Below you will find work function and density of states near the Fermi level of 19 films with (100) faces. The numbers come from PBEsol calculations run in VASP 6.6.1. Structural relaxation was done separately and earlier, with PBE.

```
crystal         crystal structure                    film  work function (eV)  DOS within 0.2 eV of the Fermi level (states/eV per atom)
CoPdAs(100)                  Pnma                  13.0 Å                4.92                                                      0.646
NbAl2Ni(100)                I-4m2                   7.6 Å                4.06                                                      0.915
TiSi2(100)                   Fddd                   6.0 Å                4.05                                                      0.715
TiCu(100)                  P4/nmm                   7.8 Å                3.61                                                      0.998
MoP2(100)                    C2/m                  14.9 Å                4.66                                                      0.354
NiGe(100)                    Pnma                   5.4 Å                4.52                                                      0.683
ZrAl3(100)                 I4/mmm                   4.0 Å                3.99                                                      1.019
NbNi3(100)                 I4/mmm                   3.6 Å                4.61                                                      1.567
FePt2Mo(100)                    –  9 Å, Fe at the surface                4.90                                                      1.035
LiBe2GePb(100)             P4/nmm                   7.9 Å                3.76                                                      0.176
ZrHfCN(100)                Pmn2_1                   9.7 Å                3.59                                                      0.460
Al2NiPt(100)               Pmn2_1                   4.1 Å                4.79                                                      0.527
Al6Co(100)                   C2/m                   4.3 Å                4.31                                                      0.674
TiCoSi(100)                  Pnma                  12.2 Å                4.86                                                      0.968
MnO2(100)                  rutile                   8.9 Å                6.89                                                      0.297
CeAl2Ga2(100)              I4/mmm                   4.2 Å                4.23                                                      1.812
AuRhPb4(100)                 I422                   7.1 Å                3.63                                                      0.545
Ti3Nb(100)                 I4/mmm                   8.0 Å                4.11                                                      1.961
MoSiGe(100)                  I4mm                   8.2 Å                4.80                                                      0.665
```

The density of states near the Fermi level is highest for Ti3Nb(100), at 1.961 states/eV per atom, and lowest for LiBe2GePb(100), at 0.176 states/eV per atom. There is no obvious pattern connecting work function with density of states near the Fermi level in the table. NbAl2Ni(100) and Ti3Nb(100) have nearly the same work function (4.06 eV and 4.11 eV), but their values for density of states near the Fermi level differ clearly: 0.915 states/eV per atom against 1.961 states/eV per atom. Crystals that contain niobium (3 of them) average 1.481 states/eV per atom in density of states near the Fermi level, compared with 0.723 states/eV per atom for the remainder.